The following table holds results for 9 films that contain silicon, namely their minimum direct gap, ionisation energy and electron affinity. These were computed with r2SCAN in VASP. The calculations start from structures that were relaxed earlier with PBE.

```
crystal          crystal structure                               film  minimum direct gap (eV)  ionisation energy (eV)  electron affinity (eV)
SiGe3(10-10)                P6_3mc                    7.0 Å, H-capped                      1.3                    4.75                    3.48
Si3Ge(001)                    C2/m                   13.4 Å, H-capped                      1.4                    4.90                    3.68
Si2Ge3Sn(11-20)               P3m1                    4.1 Å, H-capped                      2.3                    5.18                    2.96
SiC(110)               zinc blende                   12.4 Å, H-capped                      2.2                    5.26                    3.07
Si3GeC2(100)                  Imm2                              8.1 Å                      0.5                    5.36                    4.96
Si3Br(111)                       –  10 Å, H-capped, Br at the surface                      1.8                    5.62                    4.48
MgSiO3(10-11)                  R-3                              8.0 Å                      3.8                    5.77                    1.98
SiS2(110)                        –             14 Å, S at the surface                      2.8                    7.06                    4.26
SiGeO4(100)                P-42_1m                              8.7 Å                      3.5                    8.85                    5.39
```

- Of the crystals in the table, MgSiO3(10-11) has the largest minimum direct gap, at 3.8 eV, and Si3GeC2(100) has the smallest, at 0.5 eV.
- Across most of the table, the crystals with a larger minimum direct gap are also the ones with a higher ionisation energy.
- This does not hold for Si3Ge(001) and Si3GeC2(100). Although Si3Ge(001) has the larger minimum direct gap of the two (1.4 eV against 0.5 eV), its ionisation energy is lower, at 4.90 eV against 5.36 eV.